Table: maximum atomic spin moment and density of states near the Fermi level of point defects in crystals that contain aluminium

The table below lists the maximum atomic spin moment and density of states near the Fermi level of 9 point defects in crystals that contain aluminium, all calculated with PBEsol in SIESTA.

| crystal | crystal structure | defect | max. spin moment of an atom (μB) | DOS within 0.4 eV of the Fermi level (states/eV per atom) |
|---|---|---|---|---|
| NaAlSi | P4/nmm | Fe-doped, +0.75% biaxial strain in the (001) plane, cell of 24 atoms | 2.117 | 0.30 |
| Al5Co2NiCu2 | P4mm | 20% Si | 0.507 | 0.37 |
| Al2CuO4 | spinel | In-doped, cell of 28 atoms | 0.497 | 0.39 |
| AlFe2O4 | spinel | Sn-doped, cell of 28 atoms | 3.797 | 0.41 |
| MnAl4Ni3 | P4/mmm | 6.25% Ge | 2.015 | 0.47 |
| Al7Co | P-6m2 | Co-on-Al antisite (site 4 of 4), cell of 32 atoms | 0.371 | 0.50 |
| AlNi | CsCl type | 6.25% Cr | 1.159 | 0.53 |
| Al2CoNi | Cmmm | Ga-doped, +0.5% biaxial strain in the (001) plane, cell of 32 atoms | 0.261 | 0.54 |
| TiAlCoAg | P4mm | Hf-doped, −3.6% biaxial strain in the (001) plane, cell of 32 atoms | 0.002 | 0.74 |

The highest density of states near the Fermi level in the table was found for Hf-doped TiAlCoAg, at 0.74 states/eV per atom. The lowest density of states near the Fermi level was that of Fe-doped NaAlSi, at 0.30 states/eV per atom. In most cases, a crystal with a higher density of states near the Fermi level showed a smaller maximum atomic spin moment. One case ran the other way: Sn-doped AlFe2O4, with the higher density of states near the Fermi level (0.41 states/eV per atom against 0.37 states/eV per atom for Al5Co2NiCu2 with 20% Si), had a maximum atomic spin moment of 3.797 μB, larger than the 0.507 μB of Al5Co2NiCu2 with 20% Si. MnAl4Ni3 with 6.25% Ge and In-doped Al2CuO4 also went against the trend. MnAl4Ni3 with 6.25% Ge had the higher density of states near the Fermi level of the two (0.47 states/eV per atom against 0.39 states/eV per atom), but its maximum atomic spin moment was larger, at 2.015 μB against 0.497 μB for In-doped Al2CuO4. The 4 crystals that contain cobalt had a mean density of states near the Fermi level of 0.54 states/eV per atom. The others had a mean of 0.42 states/eV per atom.